Using VASP with PBEsol, the density, formation energy and maximum atomic spin moment were calculated for 8 crystals that contain sulfur, and the results are collected below.

| crystal | structure | density (g/cm³) | formation energy (eV/atom) | max. spin moment of an atom (μB) |
|---|---|---|---|---|
| LiMnS2 | C2/m | 3.6 | −0.911 | 2.65 |
| FeCuS2O8 | C2/m | 3.7 | −1.263 | 3.85 |
| ZnFe2S4 | spinel | 4.7 | −0.536 | 0.94 |
| MoPbS4 | Cmmm | 5.1 | −0.171 | 0.42 |
| Ce2CuS4 | I4/mmm | 5.6 | −1.424 | 0.77 |
| Co2SO | P3m1 | 5.7 | −0.568 | 1.65 |
| SmS | rock salt | 6.6 | −2.259 | 5.46 |
| Cr3Ag2TeSe4S2 | P3 | 6.7 | −0.357 | 0.72 |

In general, the formation energy is lower where the maximum atomic spin moment is larger, although the trend is not strict. The tendency does not hold for LiMnS2 compared with Ce2CuS4. Although the maximum atomic spin moment of LiMnS2 is larger, 2.65 μB as opposed to 0.77 μB, its formation energy of −0.911 eV/atom is higher than the −1.424 eV/atom of Ce2CuS4.